The longitudinal speed of sound, elastic constant C33, elastic constant C44 and elastic constant C11 of crystals of space group R-3m

The table below lists the longitudinal speed of sound, elastic constant C33, elastic constant C44 and elastic constant C11 of 10 crystals of space group R-3m, all calculated with WC in SIESTA 5.4.2.

| crystal | longitudinal speed of sound (km/s) | C33 (GPa) | C44 (GPa) | C11 (GPa) |
|---|---|---|---|---|
| NiO | 6.72 | 252.48 | 99.73 | 343.6 |
| Ta2Al3Co | 6.00 | 355.85 | 121.85 | 335.4 |
| Al2NiAg | 5.49 | 268.87 | 39.84 | 193.8 |
| RbYS2 | 4.78 | 82.89 | 28.13 | 91.7 |
| ZnSnS2 | 4.76 | 116.97 | 39.20 | 108.5 |
| CaPbF4 | 4.56 | 134.14 | 33.43 | 114.9 |
| Sn2SeS3 | 3.88 | 83.94 | 23.68 | 70.5 |
| Sr2AsBr | 3.70 | 42.54 | 20.83 | 64.6 |
| Na4HgSb2 | 2.83 | 46.23 | 3.56 | 38.8 |
| Tl2BrCl | 2.33 | 27.86 | 16.92 | 35.5 |

The elastic constant C44 is highest for Ta2Al3Co (121.85 GPa) and lowest for Na4HgSb2 (3.56 GPa). On the whole, the elastic constant C44 rises with the elastic constant C11. One exception is given by NiO and Ta2Al3Co: the elastic constant C11 is higher for NiO (343.6 GPa) than for Ta2Al3Co (335.4 GPa), while the elastic constant C44 is lower for NiO (99.73 GPa) than for Ta2Al3Co (121.85 GPa).